For 12 films with (110) faces I calculated the mean nearest-neighbour distance and surface energy with LDA, using VASP 6.6.1. The results are in the table below.

| crystal | crystal structure | film | mean nearest-neighbour distance (Å) | surface energy (J/m²) |
|---|---|---|---|---|
| InSb(110) | zinc blende | 11.4 Å | 2.7867 | 0.527 |
| Nb(110) | bcc | 6.9 Å | 2.7698 | 2.430 |
| Mg2Ge(110) | antifluorite | 6.7 Å | 2.7029 | 0.959 |
| LuPtBi(110) | half-Heusler | 4.6 Å | 2.6690 | 1.225 |
| Mo(110) | bcc | 13.2 Å | 2.6447 | 3.268 |
| W2Mo(110) | Cmme | 6.4 Å | 2.5918 | 3.832 |
| AlIr(110) | CsCl type | 6.3 Å | 2.5428 | 2.319 |
| Al2CuRu(110) | P4/mmm | 10.7 Å | 2.5190 | 1.920 |
| AlAs(110) | zinc blende | 8.1 Å | 2.4219 | 0.894 |
| LaLuN2(110) | P4/mmm | 9.9 Å | 2.3085 | 0.569 |
| ZrHfO4(110) | I4_1/a | 3.5 Å | 1.9708 | 1.211 |
| TiO2(110) | I4_1/amd | 5.3 Å | 1.8029 | 1.312 |

Mean nearest-neighbour distance does not follow surface energy in any obvious way in these data. Of all entries, InSb(110) has the largest mean nearest-neighbour distance, at 2.7867 Å, and TiO2(110) has the smallest, at 1.8029 Å. The surface energy hardly separates LuPtBi(110) (1.225 J/m²) from ZrHfO4(110) (1.211 J/m²). The mean nearest-neighbour distance does: 2.6690 Å against 1.9708 Å.